The table lists distance to the site's neighbours, density of states near the Fermi level and substitution energy for 13 point defects in crystals that contain boron, calculated with r2SCAN in VASP 6.6.1.

```
crystal,crystal structure,defect,mean distance to neighbours (Å),DOS within 0.4 eV of the Fermi level (states/eV per atom),substitution energy (eV)
ThB2C,R-3m,"P-doped, cell of 24 atoms",1.6855,0.307,0.9
V5SiB2,I4/mcm,"O-doped, cell of 32 atoms",2.1124,0.371,-0.8
RuB2,Pmmn,"Mn-doped, cell of 24 atoms",2.1290,0.210,0.1
Nb3B2,P4/mbm,"O-doped, cell of 30 atoms",2.1481,0.316,-0.4
RuReB4,P-6m2,"Mn-doped, cell of 24 atoms",2.1647,0.198,0.3
Mn2B,I4/mcm,"P-doped, cell of 24 atoms",2.2029,0.994,0.7
Hf4BC3,Pm-3m,"N-doped, cell of 32 atoms",2.2957,0.202,-4.0
InB2As2P,P3m1,"Zn-doped, cell of 24 atoms",2.3403,0.129,-0.4
Ta3Nb3B4C2,P-3m1,"O-doped, cell of 36 atoms",2.4013,0.252,-3.1
ZrB2,P6/mmm,"V-doped, cell of 24 atoms",2.4848,0.172,1.8
Fe2B,I4/mcm,"Mn-doped, cell of 24 atoms",2.5119,0.480,0.0
MgHfB4,Pmmm,"Cd-doped, cell of 24 atoms",2.5680,0.188,2.5
ThWB4,Cmmm,"La-doped, cell of 24 atoms",2.9269,0.273,0.4
```

Of the crystals listed, Cd-doped MgHfB4 has the highest substitution energy and N-doped Hf4BC3 the lowest. No clear connection between substitution energy and distance to the site's neighbours is apparent here. Mean substitution energy: -2.1 eV for the 3 crystals that contain carbon, 0.4 eV for the rest.

Defect energies are for neutral defects, with atoms exchanged with the pure elements.